**Films with (010) faces: calculated work function and density of states near the Fermi level**

The table below summarises the work function and density of states near the Fermi level of 14 films with (010) faces. All values were obtained from r2SCAN calculations performed in the unnamed plane-wave code. The crystal structures had previously been relaxed with PBEsol.

```
crystal,crystal structure,film,work function (eV),DOS within 0.2 eV of the Fermi level (states/eV per atom)
CuAg2Sn(010),Pm,16.0 Å,4.48,0.3
NiPdSi(010),Amm2,11.2 Å,4.93,0.3
Zr2HfN3(010),C2/m,14.4 Å,3.08,0.3
AuSn2Sb2(010),Aea2,19.7 Å,4.27,0.4
TaNbC2(010),C2/m,6.3 Å,4.06,0.4
PtTeSe(010),Cm,5.9 Å,5.24,0.4
Ni2AsP(010),C2/m,8.7 Å,4.91,0.4
Y2Al3SiSn(010),Cm,10.3 Å,3.96,0.4
ZrHfSi2(010),P2_1/m,3.8 Å,3.94,0.5
Fe3NiSi2(010),Amm2,7.8 Å,4.59,0.5
Ti3SeS2(010),Cm,9.8 Å,3.61,0.5
W2MoSi5Ge(010),Cm,6.8 Å,4.30,0.7
TiNi2Pt2Mo(010),Cm,8.2 Å,4.38,0.8
Co4SiGe3(010),Cm,5.5 Å,4.82,0.9
```

Within this set, the work function shows no evident dependence on the density of states near the Fermi level. The work function is largest for PtTeSe(010), at 5.24 eV, and smallest for Zr2HfN3(010), at 3.08 eV.